The table lists the lattice parameter a and minimum direct gap of 10 crystals of space group P3m1 that contain arsenic, calculated with r2SCAN+D3(BJ) in the unnamed plane-wave code. No calculation is needed for the mean atomic mass, which is determined by the formula.

| crystal | a (Å) | minimum direct gap (eV) | mean atomic mass (u) |
|---|---|---|---|
| AlGa2SbAs2 | 4.110 | 0.153 | 73.0 |
| AsTeI | 4.043 | 1.266 | 109.8 |
| Ga2InAs2P | 4.035 | 0.572 | 72.5 |
| SbAs5Te7Se2 | 4.026 | 0.147 | 103.2 |
| AlGa2As3 | 3.992 | 1.377 | 65.2 |
| AlGa2As2P | 3.943 | 1.640 | 57.9 |
| Al3AsP2 | 3.904 | 2.915 | 36.3 |
| Ga3AsP2 | 3.887 | 1.777 | 57.7 |
| AlGa2BAs4 | 3.827 | 0.243 | 59.6 |
| LiAsO2 | 3.604 | 2.713 | 28.5 |

AlGa2SbAs2 has the largest lattice parameter a in the table, at 4.110 Å, while LiAsO2 has the smallest, at 3.604 Å. The lattice parameter a and the mean atomic mass tend to go up and down together across the table. AlGa2BAs4 does not follow this pattern: its mean atomic mass is higher than that of Al3AsP2 (59.6 u against 36.3 u), yet its lattice parameter a is smaller (3.827 Å against 3.904 Å).